Density of states near the Fermi level, work function and mean nearest-neighbour distance of films that contain tin

The density of states near the Fermi level, work function and mean nearest-neighbour distance shown for these 11 films that contain tin come from r2SCAN calculations run in the unnamed code.

```
crystal          crystal structure                     film  DOS within 0.2 eV of the Fermi level (states/eV per atom)  work function (eV)  mean nearest-neighbour distance (Å)
Si3SnC2(11-20)                P3m1                    7.0 Å                                                       0.15                4.43                                1.948
Si2GeSnC2(100)                Imm2                    4.7 Å                                                       0.32                4.68                                1.998
Ni8Si2GeSn(010)                  –  10 Å, Sn at the surface                                                       0.57                4.56                                2.321
Ni3Sn(100)                    Pmmn                    4.2 Å                                                       1.43                4.71                                2.486
Cu3Sn(001)                    Pmmn                    9.6 Å                                                       0.36                4.43                                2.571
CoSn2(101)                       –   8 Å, Sn at the surface                                                       0.63                4.37                                2.581
TaCu4Ag2Sn(100)                  –   9 Å, Ta at the surface                                                       0.59                4.71                                2.618
Cu2Sn3(0001)                     –  13 Å, Sn at the surface                                                       0.48                4.33                                2.631
RuSn2(100)                  I4/mcm                   12.7 Å                                                       0.68                4.39                                2.691
AuPdSn8(010)                  C222                   11.5 Å                                                       0.41                4.13                                2.780
InSn(110)                   P4/mmm                   11.7 Å                                                       0.46                4.16                                3.119
```

The mean nearest-neighbour distance mostly falls as the work function rises across the table. One exception is TaCu4Ag2Sn(100). It has a larger work function than Si3SnC2(11-20), 4.71 eV against 4.43 eV, but a larger mean nearest-neighbour distance, 2.618 Å against 1.948 Å. The mean nearest-neighbour distance ranges from 1.948 Å for Si3SnC2(11-20) to 3.119 Å for InSn(110).